# Elastic constant C11 and volume per atom of crystals with the bcc structure: calculated values

The table lists the elastic constant C11 and volume per atom of 19 crystals with the bcc structure, as calculated with PET-OMat-S in UPET.

```
crystal  C11 (GPa)  volume per atom (Å³)
Rb            4.21                90.227
Li           13.96                20.153
Sn           28.22                27.683
Ni          155.72                10.830
Au          139.18                18.004
W           490.42                16.168
Ag           84.31                17.906
Mo          434.94                15.789
Cr          418.66                11.574
Sr           12.87                53.780
Cu          135.27                11.839
Ta          226.24                18.249
Fe          203.64                11.386
Bi           29.42                32.545
In           43.30                27.657
Mn          108.56                11.310
Na            8.94                36.934
Nb          219.53                18.291
Mg           32.50                22.647
```

- Where the elastic constant C11 is higher, the volume per atom is mostly smaller.
- Against the trend, a higher elastic constant C11 is found for W than for Ni (490.42 GPa and 155.72 GPa), whereas the volume per atom of W is larger: 16.168 Å³, compared with 10.830 Å³.
- Of all entries, Rb has the largest volume per atom, at 90.227 Å³, while Ni has the smallest, at 10.830 Å³.